# Point defects in crystals that contain niobium, computed maximum atomic spin moment and maximum gap near the Fermi level

For 6 point defects in crystals that contain niobium, maximum atomic spin moment and maximum gap near the Fermi level were calculated with PW91, using VASP. The results are tabulated below. These calculations start from structures relaxed with PBE.

| crystal | crystal structure | defect | max. spin moment of an atom (μB) | max. gap near the Fermi level (eV) |
|---|---|---|---|---|
| NaLiNb2O6 | R3 | Li interstitial, cell of 41 atoms | 0.384 | 3.62 |
| TaNbAl2N4O2 | P1 | 25% C | 0.325 | 1.30 |
| LaYNb2O8 | C2 | Nb vacancy (site 1 of 2), cell of 23 atoms | 0.806 | 2.59 |
| Ta3NbO10 | Amm2 | Ta vacancy (site 1 of 3), cell of 27 atoms | 0.819 | 1.70 |
| NbCu3Se3S | R3m | Nb vacancy, cell of 31 atoms | 0.108 | 0.94 |
| Li2TaNbO6 | R3 | Li vacancy (site 2 of 2), cell of 39 atoms | 0.073 | 3.39 |

The largest maximum atomic spin moment in the table belongs to the Ta vacancy in Ta3NbO10 (0.819 μB), the smallest to the Li vacancy in Li2TaNbO6 (0.073 μB). Maximum gap near the Fermi level and maximum atomic spin moment show no clear relation in this table.